### Crystals that contain germanium and their minimum direct gaps

Below are 6 crystals that contain germanium. Their minimum direct gaps were calculated with TASK. The program was GPAW 26.7.0. Before these calculations, all structures were relaxed with LDA. The mean atomic mass is not a result of the calculations. It follows from the formula.

```
crystal	minimum direct gap (eV)	mean atomic mass (u)
Sc2GeTe3Se (Imm2)	0.893	89.2
ZrHf2Ge3O9 (P4/mmm)	2.542	54.0
GeS2 (I-42d)	3.584	45.6
Ge3N4 (P6_3/m)	3.626	39.1
TiGeC2 (P6_3mc)	1.973	36.1
MgZnGe2O6 (R3)	5.025	33.1
```

MgZnGe2O6 has the largest minimum direct gap, with 5.025 eV. Sc2GeTe3Se has the smallest, with 0.893 eV. Compare the mean atomic mass with the minimum direct gap. Where the mean atomic mass is higher, the minimum direct gap tends to be smaller. The tendency does not hold for GeS2 and TiGeC2. The mean atomic mass of GeS2 is 45.6 u, that of TiGeC2 is 36.1 u. The minimum direct gap of GeS2 is 3.584 eV, that of TiGeC2 is 1.973 eV, so it is larger for GeS2.